## Worked example: mean nearest-neighbour distance and surface energy for films with (100) faces

The table lists 13 films with (100) faces together with their mean nearest-neighbour distance and surface energy. All values were calculated with PET-MAD-S 1.6 in UPET.

| crystal | crystal structure | film | mean nearest-neighbour distance (Å) | surface energy (J/m²) |
|---|---|---|---|---|
| La2Sb(100) | I4/mmm | 9.1 Å | 3.24 | 0.83 |
| ZrTi(100) | Pmmn | 9.2 Å | 2.90 | 1.85 |
| LiSc2Ga2(100) | P4/mbm | 10.3 Å | 2.68 | 1.45 |
| Sc2InNi2(100) | P4/mbm | 10.6 Å | 2.59 | 1.59 |
| AlIn2As3(100) | Imm2 | 6.3 Å | 2.51 | 0.70 |
| PdPtGe2(100) | Pmn2_1 | 7.4 Å | 2.47 | 1.25 |
| Ga2InAs3(100) | Imm2 | 4.1 Å | 2.44 | 0.51 |
| PdIrSi2(100) | Pmn2_1 | 5.2 Å | 2.35 | 1.91 |
| NiRhAs(100) | P4/nmm | 7.1 Å | 2.35 | 1.59 |
| TiNiSi2(100) | Pmn2_1 | 3.8 Å | 2.33 | 1.58 |
| Hf5TiC6(100) | C2/m | 14.5 Å | 2.23 | 3.76 |
| In2BAsP2(100) | I-4m2 | 3.8 Å | 2.22 | 0.41 |
| WMoC(100) | I-4m2 | 4.3 Å | 2.12 | 2.34 |

Sorting by the surface energy does not put the mean nearest-neighbour distance in any clear order. The two quantities appear unrelated here. Look at the column for the mean nearest-neighbour distance. Its largest entry, 3.24 Å, is that of La2Sb(100). Its smallest entry, 2.12 Å, is that of WMoC(100).